Distance to the site's neighbours, change in volume per atom and density of states near the Fermi level for a set of point defects in crystals that contain tellurium

The distance to the site's neighbours, change in volume per atom and density of states near the Fermi level given here for 18 point defects in crystals that contain tellurium were calculated, with rev-vdW-DF2 as the method and VASP as the code.

```
crystal     crystal structure                                            defect  mean distance to neighbours (Å)  change in volume (%)  DOS within 0.4 eV of the Fermi level (states/eV per atom)
Cd2TeSe                P4/nmm                                            25% Ga                             2.96                 -2.04                                                        0.2
Pt2TeSeS2                P3m1                        Sb-doped, cell of 24 atoms                             2.67                  0.69                                                        0.3
W3MoTe8                    Pm                                          12.5% Br                             2.78                 -0.56                                                        0.3
TaMoTe2Se2               P3m1                         I-doped, cell of 24 atoms                             2.84                  0.24                                                        0.3
Pt3TeSe4S                  Cm                        Bi-doped, cell of 27 atoms                             2.76                  1.84                                                        0.3
GaGe2SbTe5               P3m1                                             5% As                             2.52                 -0.78                                                        0.3
WMoTe4                 Pmn2_1                                          12.5% As                             2.66                 -3.92                                                        0.4
Pt2TeSe3                 P3m1                                            3.7% I                             2.73                  1.04                                                        0.4
TiWTe4                  P-6m2                        Br-doped, cell of 24 atoms                             2.63                 -1.18                                                        0.4
ZrMoTe2Se2               P3m1                                            25% Sb                             3.05                 -0.11                                                        0.5
HfTaTe4                  P2/m                        Sb-doped, cell of 24 atoms                             2.85                 -0.82                                                        0.5
CrTe2                   P-3m1                        Se-doped, cell of 27 atoms                             2.46                 -1.23                                                        0.5
NiTeSe                   P3m1                        Fe-doped, cell of 27 atoms                             2.45                  0.15                                                        0.6
NbMoTe2Se2               P3m1                        Al-doped, cell of 24 atoms                             2.76                  2.72                                                        0.6
TiPtTe2Se2              P-3m1                                          12.5% Br                             2.71                 -0.25                                                        0.6
VWTe2S2                 P-6m2                        In-doped, cell of 24 atoms                             2.62                  4.29                                                        0.6
TiMoTe2S2               P-6m2                         W-doped, cell of 24 atoms                             2.72                  0.13                                                        0.6
TiMoTe4                 P-6m2  25% Sb, +1.5% biaxial strain in the (0001) plane                             2.76                 -1.73                                                        0.8
```

Of all entries, In-doped VWTe2S2 has the largest change in volume per atom (4.29 %), while WMoTe4 with 12.5% As has the smallest (-3.92 %). The change in volume per atom does not follow the density of states near the Fermi level in any clear way in this set. The mean change in volume per atom is 1.74 % among the 4 crystals that contain sulfur and -0.60 % among all others.